The table lists the volume per atom and elastic constant C13 of 19 crystals that contain bismuth, calculated with SevenNet-0 in SevenNet 0.13.0.

```
crystal      structure  volume per atom (Å³)  C13 (GPa)
Sr4BiSb           I4mm                  39.1         17
MgInBi          P4/nmm                  29.7         18
VAlBi           P3_112                  19.3         60
Al4Bi2SbP         P3m1                  29.0         37
Ti3Nb3Bi2          R32                  19.1         99
NaBiTeSe           R3m                  30.6         20
InCo4Bi          P-6m2                  14.6         79
YPtBi         P4_2/mmc                  26.2         75
Sc2PdPtBi2         R3m                  23.2         79
Hg2BiI            P3m1                  35.7         25
VMnBi2           P-3m1                  23.0         45
TiFe2BiO6           R3                  12.1         74
CoSnBi2O6           R3                  13.9         43
Ti2AlBiO6           R3                  11.3        108
Co7Ag2Sn2Bi       P3m1                  14.6         97
InNi2CuBi         P3m1                  17.4         63
NaBiO2            R-3m                  15.6         34
TaPb2BiO6          R-3                  15.6         76
TlBiF4         P-42_1m                  22.8         28
```

Crystals with a higher elastic constant C13 tend to have a smaller volume per atom. Compare Sc2PdPtBi2 (elastic constant C13 79 GPa, volume per atom 23.2 Å³) with CoSnBi2O6 (elastic constant C13 43 GPa, volume per atom 13.9 Å³). The elastic constant C13 is higher for Sc2PdPtBi2, but the volume per atom is larger, contrary to the tendency. Among the 3 crystals that contain titanium, the elastic constant C13 averages 94 GPa, and among the others it averages 50 GPa.